For 8 crystals of space group Cmcm, the table gives the mean nearest-neighbour distance, density and formation energy as obtained from MACE-MPA-0+D3(BJ) calculations carried out with MACE. Unlike the other columns, the mean atomic mass needs no calculation. It is fixed by the formula alone.

<table>
<tr><th>crystal</th><th>mean nearest-neighbour distance (Å)</th><th>density (g/cm³)</th><th>formation energy (eV/atom)</th><th>mean atomic mass (u)</th></tr>
<tr><td>CsCuO</td><td>2.236</td><td>4.7</td><td>−1.03</td><td>70.8</td></tr>
<tr><td>La3NbO7</td><td>2.168</td><td>6.3</td><td>−3.51</td><td>56.5</td></tr>
<tr><td>Y3TaO7</td><td>2.101</td><td>6.3</td><td>−3.63</td><td>50.9</td></tr>
<tr><td>SrAgPO4</td><td>1.808</td><td>4.8</td><td>−2.37</td><td>41.5</td></tr>
<tr><td>Ga2O3</td><td>1.968</td><td>6.6</td><td>−1.85</td><td>37.5</td></tr>
<tr><td>CaAgPO4</td><td>1.777</td><td>4.4</td><td>−2.40</td><td>34.7</td></tr>
<tr><td>MgAgPO4</td><td>1.731</td><td>4.8</td><td>−2.19</td><td>32.4</td></tr>
<tr><td>LiHO</td><td>1.306</td><td>1.7</td><td>−1.67</td><td>8.0</td></tr>
</table>

- If the crystals are compared in pairs, the one with the larger mean nearest-neighbour distance mostly has the higher mean atomic mass too.
- Ga2O3 and SrAgPO4 go against this trend. Ga2O3 has the larger mean nearest-neighbour distance of the two (1.968 Å against 1.808 Å), yet its mean atomic mass, 37.5 u, is lower than that of SrAgPO4, 41.5 u.
- Only one element differs between the members of the series MgAgPO4 1.731 Å, CaAgPO4 1.777 Å, SrAgPO4 1.808 Å, moving down a group, and the mean nearest-neighbour distance increases throughout.